Here are maximum atomic spin moment and minimum optical phonon frequency for 6 crystals of three elements. The calculations used AM05 and were carried out in VASP.

```
crystal     structure  max. spin moment of an atom (μB)  min. optical phonon at Γ (cm⁻¹)
MnNiSb   half-Heusler                              3.58                              187
FeNiSb   half-Heusler                              2.87                              170
PtReSb   half-Heusler                              0.90                              107
MnRh2Ge       Heusler                              3.60                              165
MnCo2Ge       Heusler                              2.98                              227
MnPtSb   half-Heusler                              3.77                              169
```

The minimum optical phonon frequency ranges from 107 cm⁻¹ for PtReSb to 227 cm⁻¹ for MnCo2Ge. The maximum atomic spin moments and the minimum optical phonon frequencies in this table are not clearly related.